The table covers 7 films that contain oxygen. Their minimum direct gap and ionisation energy were obtained from calculations with revPBE+D3(BJ) in CP2K. The structures used here come from an earlier relaxation with PBE.

```
crystal,crystal structure,film,minimum direct gap (eV),ionisation energy (eV)
AlGaO3(11-20),R-3,4.9 Å,2.01,6.6
GaInO3(100),C2/m,12.9 Å,1.72,6.6
Ba2PbO4(001),I4/mmm,13.4 Å,1.36,3.8
Sn3PbO8(010),Cmmm,10.4 Å,0.23,7.2
LaGaO3(11-20),R-3c,5.6 Å,2.99,5.7
SnSiO4(110),I4_1/amd,9.3 Å,1.67,7.9
GaInCu2O4(11-20),P-3m1,8.0 Å,0.18,4.5
```

The ionisation energy ranges from 3.8 eV for Ba2PbO4(001) to 7.9 eV for SnSiO4(110). The ionisation energy does not follow the minimum direct gap in any clear way.